**Computed Young's modulus, transverse speed of sound and density, crystals of space group C222**

We calculate the Young's modulus, transverse speed of sound and density of 12 crystals of space group C222 with GFN1-xTB, using tblite, and collect the results in the table below.

```
crystal      Young's modulus (GPa)  transverse speed of sound (km/s)  density (g/cm³)
AlGa2As3                        74                               2.5             4.67
In3As2P                         46                               1.8             5.28
Al6AsP5                         93                               3.8             2.53
Al5InP6                         87                               3.5             2.70
In6AsP5                         63                               2.2             4.74
Si4GeSn                         93                               3.2             3.54
Al4GaInAs6                      62                               2.3             4.54
Al2Ga3InAs6                     61                               2.2             4.92
Al6P5N                          93                               4.0             2.30
AlGa2In2P5                      85                               2.9             3.89
In6P5N                          68                               2.3             4.76
In3AsP2                         57                               2.1             4.93
```

In most cases, a higher transverse speed of sound goes together with a lower density. Compare AlGa2As3 with Al4GaInAs6: AlGa2As3 has the higher transverse speed of sound, 2.5 km/s against 2.3 km/s, while its density of 4.67 g/cm³ is higher than the 4.54 g/cm³ of Al4GaInAs6. At the top of the range for density stands In3As2P with 5.28 g/cm³. At the bottom stands Al6P5N with 2.30 g/cm³. Averaging the density gives 4.47 g/cm³ over the 8 crystals that contain indium and 3.26 g/cm³ over the others.